I run PET-OMAD-S calculations in UPET for 11 crystals that contain arsenic, and the table shows the resulting density and mean nearest-neighbour distance. Unlike the other columns, the mean atomic mass follows directly from the formula.

| crystal | structure | density (g/cm³) | mean atomic mass (u) | mean nearest-neighbour distance (Å) |
|---|---|---|---|---|
| Ga2AsP | R3m | 4.77 | 61 | 2.38 |
| Zn3AsP | Cmme | 5.33 | 60 | 2.45 |
| Ga4SbAs2N | Pmm2 | 5.70 | 71 | 2.32 |
| Al2Ga3AsP4 | R3m | 3.70 | 46 | 2.37 |
| Ni2AsP | P-6m2 | 7.11 | 56 | 2.35 |
| Al2AsP | R3m | 3.07 | 40 | 2.39 |
| Ga4InAs5 | R3m | 5.36 | 77 | 2.47 |
| AsS | rock salt | 4.78 | 53 | 2.65 |
| MgVAsO6 | Cm | 3.62 | 27 | 1.75 |
| GaB3Sb2As2 | P3m1 | 5.76 | 62 | 2.17 |
| HfMoAsC | P3m1 | 10.65 | 90 | 2.33 |

MgVAsO6 has the smallest mean nearest-neighbour distance, 1.75 Å, and AsS the largest, 2.65 Å. The mean nearest-neighbour distance tells you little about the density here. The two show no clear link in this table. Ni2AsP has a density of 7.11 g/cm³ and HfMoAsC one of 10.65 g/cm³, although their mean nearest-neighbour distance is almost the same (2.35 Å and 2.33 Å).